**Crystals that contain iron and their calculated density of states near the Fermi level and net spin moment per atom**

Listed here are 13 crystals that contain iron together with their density of states near the Fermi level and net spin moment per atom, which were computed with vdW-DF-cx using SIESTA. Each structure entered these calculations after a prior relaxation with PBEsol. It should be kept in mind that calculations like these leave open whether all of the crystals can be made, as some exist only on paper.

| crystal | structure | DOS within 0.2 eV of the Fermi level (states/eV per atom) | net moment per atom (μB) |
|---|---|---|---|
| Fe4Ru | Fmmm | 1.0 | 2.0 |
| Fe5CoNi2 | Cmm2 | 1.0 | 1.8 |
| FeCo2 | Cmcm | 1.3 | 1.7 |
| Fe2CoNi | R-3m | 1.4 | 1.7 |
| Fe2NiPt | R-3m | 0.9 | 1.6 |
| FeCo2Pt | P4/mmm | 1.0 | 1.6 |
| Fe2Co3Ni3 | P4mm | 0.8 | 1.5 |
| MnFeCo2Ni4 | Pmm2 | 1.0 | 1.3 |
| CrFeTeSe | P3m1 | 0.5 | 1.0 |
| Fe2TeSe | Pmmn | 1.0 | 0.9 |
| MnAlFe2 | Heusler | 0.6 | 0.5 |
| Ba2FePbO6 | Fm-3m | 0.1 | 0.3 |
| Ca2FePbO6 | I4/m | 0.5 | 0.2 |

- The density of states near the Fermi level ranges from 0.1 states/eV per atom for Ba2FePbO6 up to 1.4 states/eV per atom for Fe2CoNi.
- There is a general tendency for the density of states near the Fermi level to be higher in crystals whose net spin moment per atom is larger.
- The tendency does not hold for every pair. Fe2NiPt has the larger net spin moment per atom (1.6 μB against 0.9 μB for Fe2TeSe), yet its density of states near the Fermi level of 0.9 states/eV per atom is lower than that of Fe2TeSe, at 1.0 states/eV per atom.